**Calculated formation energy, volume per atom and elastic constant C33 for crystals of space group I4/mmm**

We used MACE 0.3.16 with MACE-MPA-0 to calculate the formation energy, volume per atom and elastic constant C33 of 10 crystals of space group I4/mmm. The table shows what came out. Unlike the other columns, the mean atomic mass is taken from the formula and not from the calculations.

| crystal | mean atomic mass (u) | formation energy (eV/atom) | volume per atom (Å³) | C33 (GPa) |
|---|---|---|---|---|
| In2TeO2 | 77.8 | -1.026 | 17.977 | 77.95 |
| Zr2HfSe6 | 92.8 | -1.025 | 23.684 | 113.00 |
| HfCr2N3 | 54.1 | -0.911 | 10.146 | 158.52 |
| BaBe2P2 | 43.5 | -0.702 | 18.535 | 109.35 |
| NbAs2 | 80.9 | -0.372 | 16.933 | 293.74 |
| TiMn4Al8 | 37.2 | -0.309 | 14.172 | 177.73 |
| YGaIn2N4 | 55.5 | -0.296 | 12.770 | 326.97 |
| Y2InTl5 | 164.3 | -0.283 | 26.944 | 70.91 |
| YNbSi4 | 49.0 | -0.104 | 18.830 | 150.33 |
| FeCo2Pd2 | 77.3 | 0.023 | 13.210 | 173.23 |

- When we compare the elastic constant C33 with the volume per atom, we see that a higher elastic constant C33 usually comes with a smaller volume per atom.
- NbAs2 and HfCr2N3 depart from this pattern. The elastic constant C33 is higher for NbAs2 (293.74 GPa) than for HfCr2N3 (158.52 GPa), yet the volume per atom of NbAs2, at 16.933 Å³, is larger than the 10.146 Å³ found for HfCr2N3.
- Looking at the elastic constant C33, the two ends are YGaIn2N4 (326.97 GPa) and Y2InTl5 (70.91 GPa).